**Results for crystals that contain aluminium: c-axis Drude plasma energy, bulk modulus and basal-plane product of resistivity and mean free path**

For 8 crystals that contain aluminium, the following table gives the c-axis Drude plasma energy, bulk modulus and basal-plane product of resistivity and mean free path as calculated with r2SCAN in the unnamed plane-wave code.

| crystal | c-axis Drude plasma energy (eV) | bulk modulus (GPa) | basal-plane product of resistivity and mean free path (×10⁻¹⁶ Ω m²) |
|---|---|---|---|
| Al3Ag (P4/mmm) | 7.83 | 97.8 | 6.7 |
| TiAl2Rh (P-6m2) | 3.53 | 139.0 | 8.3 |
| TiAl (P4/mmm) | 4.58 | 121.1 | 8.5 |
| AlCuRu2 (I-4m2) | 3.83 | 225.4 | 8.7 |
| AlGaAu (R-3m) | 8.00 | 108.1 | 10.1 |
| Al3CuPt (P3m1) | 4.79 | 137.5 | 15.5 |
| Al2RhIr (P4/mmm) | 4.45 | 232.5 | 20.1 |
| TiTaAlMo (P4mm) | 3.19 | 168.0 | 22.0 |

In most cases, a crystal with a higher c-axis Drude plasma energy has a lower bulk modulus. An exception is Al2RhIr: its c-axis Drude plasma energy of 4.45 eV is higher than that of TiAl2Rh (3.53 eV), while its bulk modulus of 232.5 GPa is higher than that of TiAl2Rh (139.0 GPa). The bulk modulus ranges from 97.8 GPa for Al3Ag to 232.5 GPa for Al2RhIr.